## A table of electron affinity, minimum direct gap and ionisation energy for films that contain sulfur

Here we look at 8 films that contain sulfur. For each one, the table gives the electron affinity, minimum direct gap and ionisation energy as calculated with RPBE using GPAW 26.7.0. As a preparation step, all crystal structures were relaxed with PBE.

```
crystal         crystal structure    film  electron affinity (eV)  minimum direct gap (eV)  ionisation energy (eV)
PtS(101)                 P4_2/mmc  12.2 Å                    4.82                     0.49                     5.3
InCuSeS(11-20)                R3m   6.0 Å                    4.19                     0.43                     4.6
Ge3TeSeS(010)                  Cm   4.0 Å                    3.81                     1.22                     4.9
ZnS(110)              zinc blende   9.6 Å                    3.55                     2.48                     6.0
Zn2SeS(11-20)                P3m1   7.9 Å                    3.52                     2.43                     6.0
Pb2SeS(11-20)                R-3m   8.6 Å                    3.29                     1.39                     4.7
Zn2CdS3(100)                I-4m2   3.9 Å                    3.24                     2.65                     5.9
BeS(110)              zinc blende  12.1 Å                    1.94                     4.76                     6.4
```

A quick scan shows that the ionisation energy ranges from 4.6 eV for InCuSeS(11-20) up to 6.4 eV for BeS(110). Next, compare ionisation energy and minimum direct gap. In this table, a higher ionisation energy usually goes along with a larger minimum direct gap. Not every pair follows it. Compare PtS(101) and Pb2SeS(11-20): the ionisation energy of PtS(101) is 5.3 eV, that of Pb2SeS(11-20) is 4.7 eV, but for the minimum direct gap we find 0.49 eV for PtS(101) and 1.39 eV for Pb2SeS(11-20), so the minimum direct gap of PtS(101) is smaller. Splitting the table into two groups helps. Those that contain selenium, 4 crystals in all, average 5.0 eV in ionisation energy, compared with 5.9 eV for the rest.